Hydrogen interstitials, maximum shift of a host atom and defect formation energy

This page lists the maximum shift of a host atom and defect formation energy of 13 hydrogen interstitials. I calculated all values with PBEsol in VASP 6.6.1.

```
crystal	crystal structure	defect	max. shift of a host atom (Å)	defect formation energy (eV)
Si3Ge2	R-3m	H interstitial, cell of 31 atoms	0.454	1.297
K2TaNbO6	P4/mmm	H interstitial, cell of 31 atoms	0.182	3.085
LaSb	rock salt	H interstitial, cell of 33 atoms	0.162	0.453
Ba2HfTiO6	Amm2	H interstitial, cell of 31 atoms	0.407	1.238
HfB2	P6/mmm	H interstitial, cell of 25 atoms	0.048	1.598
Rb2S	Pnma	H interstitial, cell of 25 atoms	0.255	1.559
MgAl2Cu	Cmcm	H interstitial, cell of 33 atoms	0.131	0.392
K2NbSbO6	Pmm2	H interstitial, cell of 31 atoms	0.237	0.107
PdPt3Si4	Pm	H interstitial, cell of 33 atoms	0.172	1.369
ZrO2	P4_2/mnm	H interstitial, cell of 25 atoms	0.380	1.692
LuH2	fluorite	H interstitial, cell of 25 atoms	0.047	-0.346
NaHS	P2_1/m	H interstitial, cell of 37 atoms	0.386	1.859
ZrSeO	P4/nmm	H interstitial, cell of 25 atoms	0.131	1.786
```

Defect formation energy does not follow maximum shift of a host atom in any obvious way in these data.

I treat the defects as neutral, with energies given for atoms exchanged with the pure elements.